**Table of minimum direct gap, ionisation energy and electron affinity for sheets that contain selenium**

Below are the minimum direct gap, ionisation energy and electron affinity of 13 sheets that contain selenium. These were computed, not measured. We used HSE06@PBE as run in GPAW 26.7.0. The crystal structures had been relaxed with PBE+D3(BJ) before these calculations.

| crystal | form | minimum direct gap (eV) | ionisation energy (eV) | electron affinity (eV) |
|---|---|---|---|---|
| BiSb3Te5Se | 2 layers | 0.619 | 4.79 | 4.225 |
| Bi2Se3 | 3 layers | 0.713 | 5.70 | 4.984 |
| HfSn3Se8 | 3 layers | 0.938 | 6.41 | 5.586 |
| Bi2TeSe2 | 3 layers | 1.069 | 5.68 | 4.614 |
| GeSn2Se6 | 2 layers | 1.147 | 6.22 | 5.315 |
| Sb2Se3 | 3 layers | 1.337 | 5.25 | 4.027 |
| Hf4Se3S5 | 3 layers | 1.560 | 6.37 | 4.813 |
| SnSe2 | turned 180°, Se over Se | 1.591 | 6.38 | 5.173 |
| WMoSe4 | 5 layers | 1.600 | 4.99 | 3.653 |
| HgSnSe2 | 3 layers | 1.646 | 5.77 | 4.608 |
| HfSnSe4 | 2 layers | 1.707 | 6.19 | 4.963 |
| InSe | parallel, Se over Se | 1.880 | 6.13 | 4.298 |
| WSe2 | parallel, Se over Se | 2.309 | 5.26 | 3.304 |

We saw a tendency in the table. Where the electron affinity was larger, the ionisation energy was mostly higher too. The tendency failed for BiSb3Te5Se and WSe2. BiSb3Te5Se had a larger electron affinity (4.225 eV against 3.304 eV). But its ionisation energy of 4.79 eV was lower than the 5.26 eV of WSe2. The same happened with Bi2Se3 and Hf4Se3S5. Bi2Se3 had a larger electron affinity (4.984 eV for Bi2Se3, 4.813 eV for Hf4Se3S5). But its ionisation energy was lower, at 5.70 eV compared with 6.37 eV. The 5 crystals that contain tin had a mean electron affinity of 5.129 eV. The others averaged 4.240 eV. The largest electron affinity belonged to HfSn3Se8. It came to 5.586 eV. The smallest belonged to WSe2, at 3.304 eV.